The following table gives the Young's modulus, minimum optical phonon frequency and transverse speed of sound for 9 crystals that contain zinc. The values are results of PET-OMat-S+D3(BJ) calculations run in UPET.

| crystal | Young's modulus (GPa) | min. optical phonon at Γ (cm⁻¹) | transverse speed of sound (km/s) |
|---|---|---|---|
| ZnCdHgTe3 (P3m1) | 38 | 15.8 | 1.48 |
| ZnHg2SeS2 (P3m1) | 49 | 23.0 | 1.63 |
| ZnIn4CdSe8 (C2) | 43 | 30.4 | 1.75 |
| Zn3Cd3Te4S2 (Pm) | 47 | 20.1 | 1.78 |
| Zn3Te2Se (P3m1) | 59 | 25.6 | 2.01 |
| Zn2TeSe (Pm) | 64 | 36.4 | 2.10 |
| Zn6Te2Se3S (P3m1) | 64 | 25.0 | 2.13 |
| Zn3TeS2 (P3m1) | 71 | 39.8 | 2.37 |
| ZnO (wurtzite) | 118 | 96.2 | 2.79 |

The transverse speed of sound and the Young's modulus show a broad tendency to go together. Crystals with a higher transverse speed of sound mostly also have a higher Young's modulus. A counterexample is provided by ZnIn4CdSe8 and ZnHg2SeS2. The former has the higher transverse speed of sound, 1.75 km/s as opposed to 1.63 km/s, but the lower Young's modulus, 43 GPa as opposed to 49 GPa. The 3 crystals that contain cadmium have a mean transverse speed of sound of 1.67 km/s, compared with 2.17 km/s for the remaining ones. The highest transverse speed of sound in the table belongs to ZnO (2.79 km/s), whereas the lowest transverse speed of sound is found for ZnCdHgTe3 (1.48 km/s).